Here we have 13 crystals that contain vanadium, and for each one the table lists the Young's modulus, formation energy, longitudinal speed of sound and elastic constant C11, all calculated with PET-OMat-S in UPET.

| crystal | Young's modulus (GPa) | formation energy (eV/atom) | longitudinal speed of sound (km/s) | C11 (GPa) |
|---|---|---|---|---|
| VGaC2 (R3m) | 134.09 | 0.41 | 6.72 | 252 |
| Sc7V (P-6m2) | 54.55 | 0.12 | 5.02 | 79 |
| Nb3V3Fe2 (R3m) | 164.52 | -0.01 | 5.83 | 261 |
| VMnSbAs (P3m1) | 94.79 | -0.13 | 4.11 | 86 |
| VAlMo (I4mm) | 174.03 | -0.20 | 6.24 | 249 |
| V3CrTe6 (R-3) | 47.81 | -0.30 | 3.32 | 75 |
| TiVMoC2 (R3m) | 299.61 | -0.51 | 7.68 | 427 |
| TaVCN (P-6) | 340.18 | -0.58 | 6.75 | 423 |
| VFeP (half-Heusler) | 304.25 | -0.70 | 7.80 | 357 |
| LaVBN (P4/nmm) | 183.71 | -0.82 | 6.06 | 220 |
| TaNb2V3N6 (P-6) | 391.45 | -1.05 | 7.98 | 471 |
| ZrVN2 (P-6m2) | 294.79 | -1.28 | 7.66 | 426 |
| HfTi2V2N5 (R-3m) | 355.77 | -1.46 | 7.57 | 410 |

Broadly, crystals with a higher longitudinal speed of sound also have a higher elastic constant C11, though not every pair follows this. One exception is VAlMo against Nb3V3Fe2: VAlMo has the higher longitudinal speed of sound (6.24 km/s against 5.83 km/s), yet its elastic constant C11 is lower, 249 GPa against 261 GPa. Look at VGaC2 and TaVCN. Their longitudinal speed of sound is nearly the same (6.72 km/s, 6.75 km/s), but the elastic constant C11 is not: 252 GPa for VGaC2, 423 GPa for TaVCN. Of all the crystals here, TaNb2V3N6 gives the highest elastic constant C11, 471 GPa, and V3CrTe6 the lowest elastic constant C11, 75 GPa. On average, the 5 crystals that contain nitrogen come to an elastic constant C11 of 390 GPa, while the remaining crystals average 223 GPa.